The electron affinity, band gap and ionisation energy of films with (010) faces

The table below lists the electron affinity, band gap and ionisation energy of 15 films with (010) faces, as calculated with HSE06@PBE in GPAW 26.7.0. Before these calculations, the structures were relaxed with PBE.

```json
[
  {"crystal": "Ga2InN3(010)", "crystal structure": "Imm2", "film": "5.0 Å", "electron affinity (eV)": 4.76, "band gap (eV)": 1.92, "ionisation energy (eV)": 6.671},
  {"crystal": "Si2Ge3Sn(010)", "crystal structure": "Imm2", "film": "12.3 Å, H-capped", "electron affinity (eV)": 3.35, "band gap (eV)": 1.16, "ionisation energy (eV)": 4.508},
  {"crystal": "Si2Sn(010)", "crystal structure": "Imm2", "film": "12.4 Å, H-capped", "electron affinity (eV)": 3.59, "band gap (eV)": 1.17, "ionisation energy (eV)": 4.763},
  {"crystal": "Ga3AlN4(010)", "crystal structure": "Cm", "film": "8.0 Å", "electron affinity (eV)": 3.57, "band gap (eV)": 3.05, "ionisation energy (eV)": 6.619},
  {"crystal": "Ca2PbO4(010)", "crystal structure": "Pbam", "film": "19.8 Å", "electron affinity (eV)": 3.50, "band gap (eV)": 2.65, "ionisation energy (eV)": 6.154},
  {"crystal": "Ga3As2P(010)", "crystal structure": "Imm2", "film": "6.0 Å", "electron affinity (eV)": 4.53, "band gap (eV)": 1.05, "ionisation energy (eV)": 5.574},
  {"crystal": "SnPb2S3(010)", "crystal structure": "P2_1/m", "film": "8.4 Å", "electron affinity (eV)": 3.14, "band gap (eV)": 1.92, "ionisation energy (eV)": 5.065},
  {"crystal": "SnSiO4(010)", "crystal structure": "Cmmm", "film": "16.3 Å", "electron affinity (eV)": 5.43, "band gap (eV)": 3.06, "ionisation energy (eV)": 8.483},
  {"crystal": "HfO2(010)", "crystal structure": "Pca2_1", "film": "5.0 Å", "electron affinity (eV)": 3.19, "band gap (eV)": 5.19, "ionisation energy (eV)": 8.387},
  {"crystal": "TlAgSe(010)", "crystal structure": "Pnma", "film": "4.7 Å", "electron affinity (eV)": 2.82, "band gap (eV)": 1.75, "ionisation energy (eV)": 4.571},
  {"crystal": "RbAuBr3(010)", "crystal structure": "C2/m", "film": "11.2 Å", "electron affinity (eV)": 5.29, "band gap (eV)": 1.64, "ionisation energy (eV)": 6.926},
  {"crystal": "MgSn2O3(010)", "crystal structure": "P2_1/m", "film": "8.0 Å", "electron affinity (eV)": 2.95, "band gap (eV)": 2.36, "ionisation energy (eV)": 5.307},
  {"crystal": "ZnCdHg2S4(010)", "crystal structure": "Cm", "film": "8.2 Å", "electron affinity (eV)": 4.44, "band gap (eV)": 2.07, "ionisation energy (eV)": 6.509},
  {"crystal": "Si2Ge(010)", "crystal structure": "Imm2", "film": "11.8 Å, H-capped", "electron affinity (eV)": 3.34, "band gap (eV)": 1.57, "ionisation energy (eV)": 4.909},
  {"crystal": "AlGa3AsP3(010)", "crystal structure": "Cm", "film": "9.8 Å", "electron affinity (eV)": 4.10, "band gap (eV)": 1.65, "ionisation energy (eV)": 5.752}
]
```

As a rule, though not always, the crystals whose band gap is larger are also those whose ionisation energy is higher. An exception is MgSn2O3(010): its band gap is larger than that of RbAuBr3(010) (2.36 eV against 1.64 eV), yet its ionisation energy is lower (5.307 eV against 6.926 eV). Of all the crystals listed, HfO2(010) has the largest band gap (5.19 eV) and Ga3As2P(010) the smallest (1.05 eV).